A comparison of gap between filled and empty levels and defect formation energy among point defects in crystals that contain tin

This screening covered 8 point defects in crystals that contain tin. Their gap between filled and empty levels and defect formation energy were computed with PBEsol in VASP 6.6.1 and are collected in the table.

```
crystal    crystal structure                                             defect  gap between filled and empty levels (eV)  defect formation energy (eV)
Si3SnO8                   C2         Si vacancy (site 2 of 2), cell of 23 atoms                                     0.837                         15.95
GeSnO4                  Cmmm                       Sn vacancy, cell of 23 atoms                                     0.000                         11.09
Si2SnN4                   Cc                       Sn vacancy, cell of 27 atoms                                     0.000                          7.23
Na4SnO4                  P-1          O vacancy (site 3 of 4), cell of 35 atoms                                     1.346                          3.21
Si7Ge8Sn                  Pm         Ge vacancy (site 5 of 8), cell of 31 atoms                                     0.000                          2.32
Si3Ge4Sn          I2_12_12_1         Si vacancy (site 1 of 3), cell of 31 atoms                                     0.000                          2.31
CdCu2SnS4              I-42m                  Sn interstitial, cell of 33 atoms                                     0.370                          2.17
SnSb2Te4                   –  Te vacancy (6-fold site), sheet, cell of 27 atoms                                     0.096                          1.92
```

Averaged over the 3 crystals that contain oxygen, the gap between filled and empty levels is 0.728 eV. For the remaining crystals the mean is 0.093 eV. Set against the gap between filled and empty levels, the defect formation energy of these crystals shows no evident trend.